## Table of minimum direct gap, mean nearest-neighbour distance and energy above the bulk for sheets that contain indium

The minimum direct gap, mean nearest-neighbour distance and energy above the bulk in this table were calculated for 10 sheets that contain indium with r2SCAN+D3(BJ). The calculations were run in the unnamed code.

| crystal | form | minimum direct gap (eV) | mean nearest-neighbour distance (Å) | energy above the bulk (J/m²) |
|---|---|---|---|---|
| Ga3InSe4 | single layer | 2.37 | 2.47 | 0.3 |
| AlIn3Se4 | single layer | 2.37 | 2.53 | 0.3 |
| Ga3In3TeSe5 | single layer | 2.17 | 2.52 | 0.3 |
| GaIn5Se6 | single layer | 2.08 | 2.59 | 0.3 |
| In4TeSeS2 | single layer | 1.83 | 2.58 | 0.2 |
| GaInTe2 | single layer | 1.79 | 2.68 | 0.2 |
| Ga3In3Te4Se2 | single layer | 1.77 | 2.61 | 0.2 |
| In2Se3 | single layer | 1.76 | 2.59 | 0.2 |
| InSbSe3 | single layer | 1.51 | 2.76 | 0.3 |
| In2TeSe | 2 layers | 1.23 | 2.74 | 0.3 |

The mean nearest-neighbour distance and the minimum direct gap tend to move in opposite directions: a larger mean nearest-neighbour distance usually comes with a smaller minimum direct gap. For GaInTe2 (mean nearest-neighbour distance 2.68 Å, minimum direct gap 1.79 eV) and In2Se3 (mean nearest-neighbour distance 2.59 Å, minimum direct gap 1.76 eV), the tendency fails: the larger mean nearest-neighbour distance belongs to GaInTe2, yet its minimum direct gap is larger.